## Calculated outward shift of the neighbours and maximum shift of a host atom, molybdenum vacancies

This data set holds 8 molybdenum vacancies with their outward shift of the neighbours and maximum shift of a host atom, all calculated with PET-OMat-S using UPET 0.3.1.

| crystal | crystal structure | defect | mean outward shift of neighbours (Å) | max. shift of a host atom (Å) |
|---|---|---|---|---|
| WMo2Se6 | – | Mo vacancy (site 1 of 2), sheet, cell of 26 atoms | -0.021 | 0.0 |
| WMoSi3Ge | P4mm | Mo vacancy, cell of 23 atoms | -0.023 | 0.1 |
| GaMoAs | Fmm2 | Mo vacancy, +0.8% biaxial strain in the (110) plane, cell of 26 atoms | -0.015 | 0.1 |
| CaMo2PbO8 | I-4 | Mo vacancy (site 2 of 2), cell of 23 atoms | 0.524 | 0.8 |
| MoN | P6_3/mmc | Mo vacancy (site 2 of 2), cell of 31 atoms | 0.011 | 0.1 |
| CrAlMo | I4mm | Mo vacancy, cell of 26 atoms | -0.018 | 0.1 |
| TiMoN2 | P-6m2 | Mo vacancy, cell of 35 atoms | 0.100 | 0.2 |
| WMo7N8 | Pmm2 | Mo vacancy (site 5 of 5), cell of 31 atoms | 0.007 | 0.1 |

- In most pairs of crystals, the one with the larger maximum shift of a host atom also had the larger outward shift of the neighbours.
- The Mo vacancy in WMoSi3Ge and the Mo vacancy in WMo2Se6 did not fit this. The maximum shift of a host atom of the Mo vacancy in WMoSi3Ge was larger (0.1 Å against 0.0 Å), but its outward shift of the neighbours, -0.023 Å, was smaller than the -0.021 Å of the Mo vacancy in WMo2Se6.
- The outward shift of the neighbours was largest for the Mo vacancy in CaMo2PbO8 and smallest for the Mo vacancy in WMoSi3Ge, with values of 0.524 Å and -0.023 Å.